The table lists the density, band gap and mean nearest-neighbour distance of 10 crystals that contain carbon, calculated with rVV10 in VASP.

| crystal | density (g/cm³) | band gap (eV) | mean nearest-neighbour distance (Å) |
|---|---|---|---|
| MgH6C2 (P2_1/c) | 1.19 | 3.37 | 1.22 |
| H2SeC4N (P2_1/c) | 2.44 | 2.59 | 1.29 |
| Se2C (rutile) | 3.19 | 1.92 | 1.72 |
| Se2C (Pnma) | 3.33 | 1.69 | 1.72 |
| H8C14N (C2/c) | 1.40 | 1.43 | 1.17 |
| GePbC2 (P-6m2) | 6.64 | 0.00 | 2.06 |
| Ti4AlGeC2 (P-6m2) | 4.71 | 0.00 | 2.30 |
| GePb4C3 (P3m1) | 8.48 | 0.00 | 2.41 |
| Ti4AlGaC2 (P-6m2) | 4.62 | 0.00 | 2.31 |
| Ge2C (I-4m2) | 5.37 | 0.00 | 2.15 |

The mean nearest-neighbour distance ranges from 1.17 Å for H8C14N to 2.41 Å for GePb4C3. A larger mean nearest-neighbour distance mostly goes with a higher density. The trend does not hold for Ti4AlGaC2 compared with GePbC2. With a mean nearest-neighbour distance of 2.31 Å against 2.06 Å, Ti4AlGaC2 still has the lower density, 4.62 g/cm³ against 6.64 g/cm³.